Table of lattice parameter c, volume per atom and longitudinal speed of sound for crystals with the hcp structure

We calculate the lattice parameter c, volume per atom and longitudinal speed of sound of 16 crystals with the hcp structure with PET-OMat-S, using UPET 0.3.1, and collect the results below.

| crystal | c (Å) | volume per atom (Å³) | longitudinal speed of sound (km/s) |
|---|---|---|---|
| Be | 3.5555 | 7.8 | 12.313 |
| Fe | 3.8832 | 10.2 | 6.461 |
| Co | 4.0110 | 10.8 | 5.506 |
| Ru | 4.2887 | 13.8 | 6.598 |
| Ir | 4.4449 | 14.6 | 4.765 |
| Re | 4.4752 | 15.0 | 5.025 |
| Pt | 4.6576 | 15.7 | 3.727 |
| Al | 4.7858 | 16.5 | 5.889 |
| Ti | 4.6572 | 17.3 | 6.375 |
| Au | 4.8825 | 18.0 | 2.862 |
| Li | 4.9469 | 20.1 | 5.657 |
| Zr | 5.1488 | 23.4 | 4.425 |
| Sc | 5.1405 | 24.7 | 5.237 |
| Tl | 5.5814 | 31.5 | 1.707 |
| Y | 5.6772 | 32.9 | 3.636 |
| Rb | 8.2319 | 91.2 | 1.823 |

The volume per atom and the lattice parameter c mostly increase together across the table. Compare Ti and Pt. The volume per atom of Ti is larger, 17.3 Å³ against 15.7 Å³, yet its lattice parameter c of 4.6572 Å is smaller than the 4.6576 Å of Pt. Rb tops the table in volume per atom with 91.2 Å³. Be sits at the bottom with 7.8 Å³.